# Lattice parameter a and density for a set of crystals with the spinel structure

Below are 17 crystals with the spinel structure with their lattice parameter a and density, as calculated using UPET with PET-OMat-S. Unlike the other columns, the mean atomic mass is taken from the formula rather than calculated.

```
crystal    a (Å)  density (g/cm³)  mean atomic mass (u)
V2CuS4     9.869              4.1                 41.95
Al2CuO4    8.158              4.4                 25.93
GeNi2O4    8.315              5.9                 36.29
Cr2FeS4    9.975              3.9                 41.15
Mg2SiO4    8.152              3.5                 20.10
Ga2CuO4    8.445              5.9                 38.14
ZnGa2S4   10.238              4.1                 47.58
Mg2SnO4    8.671              4.7                 33.05
Pd2SiO4    8.637              6.3                 43.56
Sc2NiSe4  10.919              4.7                 66.36
La2MgS4   11.658              3.6                 61.48
Fe2GeS4    9.751              4.5                 44.65
Na2MoO4    9.206              3.5                 29.42
ZnGa2O4    8.464              5.9                 38.40
CoNi2S4    9.372              4.9                 43.51
Co2SiO4    8.196              5.1                 29.99
Ni2SiO4    8.121              5.2                 29.92
```

At the top of the lattice parameter a range sits La2MgS4 with 11.658 Å. At the bottom is Ni2SiO4 with 8.121 Å. Mean atomic mass and lattice parameter a tend to rise together here, with some exceptions. Compare GeNi2O4 with Na2MoO4. The mean atomic mass of GeNi2O4 is higher (36.29 u against 29.42 u), yet its lattice parameter a (8.315 Å) is smaller than that of Na2MoO4 (9.206 Å). Another departure from the trend involves Pd2SiO4 and Cr2FeS4. Although the mean atomic mass of Pd2SiO4 is higher (43.56 u versus 41.15 u), its lattice parameter a of 8.637 Å is smaller than the value of 9.975 Å for Cr2FeS4. For the 10 entries that contain oxygen, the mean lattice parameter a comes to 8.437 Å. For the rest it is 10.255 Å.